### Crystals of space group C2/m that contain oxygen and their calculated density, mean nearest-neighbour distance, band gap and formation energy

Gathered in the table are 17 crystals of space group C2/m that contain oxygen, together with their density, mean nearest-neighbour distance, band gap and formation energy as calculated with VASP using rev-vdW-DF2.

| crystal | density (g/cm³) | mean nearest-neighbour distance (Å) | band gap (eV) | formation energy (eV/atom) |
|---|---|---|---|---|
| Si6GeSnO16 | 4.91 | 1.8006 | 3.3 | -2.53 |
| CdPbO2 | 9.03 | 2.2519 | 1.4 | -1.16 |
| ZnGeO2 | 5.88 | 2.0446 | 0.9 | -1.22 |
| Mn2As2CO2 | 4.44 | 1.8698 | 0.0 | -0.28 |
| Ge2OF2 | 4.08 | 1.9372 | 3.3 | -1.85 |
| FeC2N2O2 | 2.73 | 1.3076 | 0.0 | -0.37 |
| Sb2AsO2 | 5.84 | 2.1277 | 0.0 | -0.84 |
| ZrHfMo4O16 | 4.59 | 1.7974 | 3.0 | -2.54 |
| Cu3GeO4 | 5.49 | 1.9519 | 0.0 | -0.72 |
| SnPO3 | 3.96 | 1.7043 | 1.9 | -1.71 |
| Sn2OF2 | 5.18 | 2.1363 | 2.4 | -2.01 |
| Pb2OF2 | 7.62 | 2.2534 | 2.9 | -1.93 |
| PdH12N6O4 | 2.21 | 1.1292 | 0.0 | -0.36 |
| Mg3GeO4 | 3.57 | 1.9517 | 1.7 | -2.21 |
| Ba2Cu2O3 | 5.08 | 2.0010 | 1.8 | -1.84 |
| MnBiO3 | 7.22 | 1.9501 | 0.0 | -1.49 |
| FePO3 | 3.95 | 1.6609 | 0.3 | -1.51 |

In most of these crystals a higher formation energy is matched by a smaller band gap, although this holds as a tendency rather than a rule. One departure from the trend concerns Ge2OF2 and Mg3GeO4. Although the formation energy of Ge2OF2 is higher, at -1.85 eV/atom compared with -2.21 eV/atom, its band gap is larger, 3.3 eV against 1.7 eV. For the 3 crystals that contain fluorine, the mean band gap comes to 2.9 eV, and for the remaining crystals to 1.0 eV. A similar formation energy does not guarantee a similar band gap: Ge2OF2 and Ba2Cu2O3, with -1.85 eV/atom and -1.84 eV/atom, have band gaps of 3.3 eV and 1.8 eV. In the sequence Ge2OF2 3.3 eV, Sn2OF2 2.4 eV, Pb2OF2 2.9 eV, which differs only in one element taken from successive rows of a group, the band gap goes up at some steps and down at others.